A table of bulk modulus, volume per atom and band gap for crystals of two elements

To get a feel for how such data can be read, we start from a table of 11 crystals of two elements. Their bulk modulus, volume per atom and band gap were calculated with BLYP in SIESTA. We should keep in mind that the mean atomic mass is fixed by the formula and is therefore not a calculated result. It is common for BLYP to give slightly larger volumes than measured, which in turn makes the densities slightly too low.

| crystal | structure | bulk modulus (GPa) | volume per atom (Å³) | mean atomic mass (u) | band gap (eV) |
|---|---|---|---|---|---|
| YIr | CsCl type | 128.00 | 21.0 | 140.6 | 0.0 |
| YAu | CsCl type | 84.32 | 23.7 | 142.9 | 0.0 |
| AlN | wurtzite | 181.21 | 11.0 | 20.5 | 4.2 |
| YF3 | ReO3 type | 78.22 | 21.3 | 36.5 | 7.3 |
| AlN | NiAs type | 218.09 | 9.0 | 20.5 | 4.6 |
| TaC | rock salt | 300.37 | 11.6 | 96.5 | 0.0 |
| SrF2 | fluorite | 67.61 | 17.3 | 41.9 | 6.6 |
| Si3N4 | P6_3/m | 219.52 | 11.0 | 20.0 | 4.2 |
| WO3 | P6/mmm | 171.36 | 15.7 | 58.0 | 0.5 |
| VIr | P4/mmm | 243.56 | 14.4 | 121.6 | 0.0 |
| ScF3 | ReO3 type | 92.59 | 17.0 | 25.5 | 6.0 |

If we sort the table by bulk modulus, TaC comes out on top with 300.37 GPa, and SrF2 sits at the bottom with 67.61 GPa. As a rule of thumb for this table, a higher bulk modulus mostly comes with a smaller volume per atom, even if not every pair of crystals follows it. The comparison of TaC with AlN (NiAs type) goes against the trend. Although TaC has the higher bulk modulus of the two, 300.37 GPa rather than 218.09 GPa, its volume per atom is larger: 11.6 Å³ against 9.0 Å³. Averaged over the 3 crystals that contain fluorine, the bulk modulus is 79.47 GPa. For all the other crystals, the average is 193.30 GPa.